Table of gap between filled and empty levels and defect formation energy for point defects in crystals that contain selenium

PBE calculations in VASP gave the gap between filled and empty levels and defect formation energy listed here for 12 point defects in crystals that contain selenium.

| crystal | crystal structure | defect | gap between filled and empty levels (eV) | defect formation energy (eV) |
|---|---|---|---|---|
| Ga2TeSe | – | Se-on-Te antisite, sheet, cell of 36 atoms | 1.30 | -0.575 |
| InBi2SbTe3Se3 | – | Se-on-Te antisite (next to 1 Bi and 2 In), sheet, cell of 20 atoms | 0.64 | -0.296 |
| Zn4Te2SeS | Cm | Te-on-S antisite, cell of 32 atoms | 1.06 | 0.627 |
| Hg4GeSnSe8 | C2 | Hg vacancy (site 3 of 3), cell of 27 atoms | 0.41 | 1.275 |
| SnSeS | – | S-on-Sn antisite (next to 2 S and 4 Se), sheet, cell of 36 atoms | 0.92 | 2.462 |
| Zn2TeSe | P3m1 | Te vacancy, cell of 35 atoms | 0.78 | 2.603 |
| In4Se3S3 | R32 | In vacancy (site 1 of 2), cell of 29 atoms | 0.00 | 2.643 |
| Cd8Te6SeS | Pmm2 | Cd vacancy (next to 1 Se and 3 Te), cell of 31 atoms | 0.00 | 2.714 |
| GaInSe2 | – | In vacancy, sheet, cell of 31 atoms | 0.00 | 2.738 |
| PdSeO3 | – | Se vacancy, sheet, cell of 19 atoms | 0.40 | 3.216 |
| TaCu3Se4 | P-43m | Ta vacancy, cell of 31 atoms | 0.00 | 5.035 |
| Y2Se3 | – | Y vacancy, sheet, cell of 34 atoms | 0.00 | 7.554 |

On the whole, the defect formation energy is lower where the gap between filled and empty levels is larger. The Se vacancy in PdSeO3 goes against this: its gap between filled and empty levels is larger than that of the In vacancy in In4Se3S3 (0.40 eV against 0.00 eV), yet its defect formation energy is higher (3.216 eV against 2.643 eV). Averaged over the 5 crystals that contain tellurium, the gap between filled and empty levels is 0.76 eV. For the others it is 0.25 eV.